### Mean nearest-neighbour distance and surface energy for a set of films that contain silicon

The following values of mean nearest-neighbour distance and surface energy were calculated for 19 films that contain silicon with PET-OMat-S, using UPET.

```json
[
  {"crystal": "TiSi(001)", "crystal structure": "Pnma", "film": "7.4 Å", "mean nearest-neighbour distance (Å)": 2.466, "surface energy (J/m²)": 2.3},
  {"crystal": "VW2Si6(010)", "crystal structure": "Immm", "film": "15.6 Å", "mean nearest-neighbour distance (Å)": 2.553, "surface energy (J/m²)": 2.3},
  {"crystal": "ZrBeSi(11-20)", "crystal structure": "P6_3/mmc", "film": "3.7 Å", "mean nearest-neighbour distance (Å)": 2.346, "surface energy (J/m²)": 2.1},
  {"crystal": "TiTaSi2Ge2(110)", "crystal structure": "F222", "film": "8.5 Å", "mean nearest-neighbour distance (Å)": 2.552, "surface energy (J/m²)": 2.0},
  {"crystal": "NbNiSi(110)", "crystal structure": "half-Heusler", "film": "6.0 Å", "mean nearest-neighbour distance (Å)": 2.396, "surface energy (J/m²)": 1.9},
  {"crystal": "Co2SiGe(001)", "crystal structure": "P2_1", "film": "13.6 Å", "mean nearest-neighbour distance (Å)": 2.305, "surface energy (J/m²)": 1.7},
  {"crystal": "MoSi2C3(010)", "crystal structure": "Imm2", "film": "9.7 Å", "mean nearest-neighbour distance (Å)": 1.845, "surface energy (J/m²)": 1.6},
  {"crystal": "ZnSiN2(100)", "crystal structure": "Pna2_1", "film": "5.2 Å", "mean nearest-neighbour distance (Å)": 1.729, "surface energy (J/m²)": 1.6},
  {"crystal": "HfCoSi(110)", "crystal structure": "half-Heusler", "film": "10.2 Å", "mean nearest-neighbour distance (Å)": 2.412, "surface energy (J/m²)": 1.6},
  {"crystal": "TiPtSi2(010)", "crystal structure": "Pmc2_1", "film": "6.6 Å", "mean nearest-neighbour distance (Å)": 2.458, "surface energy (J/m²)": 1.5},
  {"crystal": "CoNiSi4(11-20)", "crystal structure": "R-3m", "film": "7.5 Å", "mean nearest-neighbour distance (Å)": 2.309, "surface energy (J/m²)": 1.5},
  {"crystal": "ZrTiSi3Ge(100)", "crystal structure": "C2", "film": "8.7 Å", "mean nearest-neighbour distance (Å)": 2.537, "surface energy (J/m²)": 1.4},
  {"crystal": "Si2C(10-10)", "crystal structure": "P-3m1", "film": "5.5 Å", "mean nearest-neighbour distance (Å)": 1.854, "surface energy (J/m²)": 1.4},
  {"crystal": "CoSi2(111)", "crystal structure": "fluorite", "film": "12.4 Å", "mean nearest-neighbour distance (Å)": 2.308, "surface energy (J/m²)": 1.3},
  {"crystal": "Mg2Si(311)", "crystal structure": "antifluorite", "film": "22.9 Å", "mean nearest-neighbour distance (Å)": 2.692, "surface energy (J/m²)": 1.1},
  {"crystal": "NiSiGe(110)", "crystal structure": "half-Heusler", "film": "5.9 Å", "mean nearest-neighbour distance (Å)": 2.385, "surface energy (J/m²)": 1.0},
  {"crystal": "Y3Si2I(11-20)", "crystal structure": "P-3m1", "film": "4.1 Å", "mean nearest-neighbour distance (Å)": 2.762, "surface energy (J/m²)": 0.9},
  {"crystal": "Si3C(11-20)", "crystal structure": "R3m", "film": "8.2 Å", "mean nearest-neighbour distance (Å)": 1.998, "surface energy (J/m²)": 0.9},
  {"crystal": "SrAuSi3(100)", "crystal structure": "I4mm", "film": "6.6 Å", "mean nearest-neighbour distance (Å)": 2.646, "surface energy (J/m²)": 0.7}
]
```

Within this set, the surface energy does not follow the mean nearest-neighbour distance in any clear way.